**Density of states near the Fermi level and net spin moment per atom of films with (10-10) faces**

For 6 films with (10-10) faces, we calculated the density of states near the Fermi level and net spin moment per atom with LDA in FLEUR MaX-R8.1, and the results are gathered in the table below. Before these calculations, the structures were relaxed with a different method, PBE.

| crystal | crystal structure | film | DOS within 0.2 eV of the Fermi level (states/eV per atom) | net moment per atom (μB) |
|---|---|---|---|---|
| NiRu3(10-10) | – | 9 Å, Ni at the surface | 1.589 | 0.00 |
| Co2Rh(10-10) | CdI2 type | 11.3 Å | 1.489 | 1.31 |
| Ti3TeS2(10-10) | – | 8 Å, Te at the surface | 1.434 | 0.00 |
| Ti9Ta2(10-10) | – | 14 Å, Ta at the surface | 1.244 | 0.00 |
| Co(10-10) | P6_3/mmc | 8.6 Å | 1.072 | 1.65 |
| MnBi(10-10) | NiAs type | 14.9 Å | 0.569 | 1.73 |

Crystals with a higher density of states near the Fermi level mostly have a smaller net spin moment per atom, although this is a tendency rather than a strict rule. An exception appears with Co2Rh(10-10) and Ti9Ta2(10-10). The net spin moment per atom of Co2Rh(10-10) is larger (1.31 μB, against 0.00 μB for Ti9Ta2(10-10)), even though Co2Rh(10-10) has the higher density of states near the Fermi level (1.489 states/eV per atom, against 1.244 states/eV per atom). For the density of states near the Fermi level, the two extremes are NiRu3(10-10), at 1.589 states/eV per atom, and MnBi(10-10), at 0.569 states/eV per atom.